**Computed elastic constant C11 and shear modulus across crystals that contain magnesium**

Using UPET with PET-OMat-S, we calculated the elastic constant C11 and shear modulus of 18 crystals that contain magnesium. The results are tabulated here. No calculation enters the mean atomic mass, which is fixed by the formula.

```
crystal       structure  C11 (GPa)  shear modulus (GPa)  mean atomic mass (u)
MgSiO3              R-3      416.7                  118                    20
MgIr3N            Pm-3m      351.0                   79                   123
MgNbPt2          P4/mmm      290.3                   85                   127
MgTaPt2          P4/mmm      272.3                   80                   149
MgCdCu2O4           R3m      159.6                   25                    41
MgAu3        Cu3Au type      128.9                   20                   154
CaMgSi2Ge2          R3m      112.7                   32                    44
SrMg2AsP           P3m1       99.8                   37                    48
Mg5Zn3SeS7         P3m1       87.8                   22                    39
MgCd4Se5            R3m       69.9                   15                    87
Mg4CdTeS4           R3m       68.7                   16                    47
Mg3Sn        Cu3Au type       64.6                   19                    48
Mg2AsBr             R3m       56.4                    9                    51
MgCd4Te5          I-4m2       55.2                   13                   111
MgCd3Hg3Te7         R3m       55.1                   13                   133
Mg2ZnTe2S          P3m1       54.7                   13                    67
Mg2HgTe3           P3m1       54.4                   11                   105
MgHfAg2Se4        P-3m1       47.1                   10                    92
```

Shear moduli range from 9 GPa for Mg2AsBr to 118 GPa for MgSiO3. In general, elastic constant C11 and shear modulus rise together in this set.

For Mg2AsBr and Mg2ZnTe2S, the trend is reversed: 56.4 GPa against 54.7 GPa in elastic constant C11, but 9 GPa against 13 GPa in shear modulus, so the shear modulus of Mg2AsBr is lower. Likewise, MgCdCu2O4 shows a higher elastic constant C11 than SrMg2AsP (159.6 GPa versus 99.8 GPa), while its shear modulus (25 GPa) is lower than that of SrMg2AsP (37 GPa). On average, shear modulus is 13 GPa for the 5 crystals that contain tellurium and 42 GPa for the rest. Calculations of this kind do not show whether all of these crystals can be made, and some exist only on paper.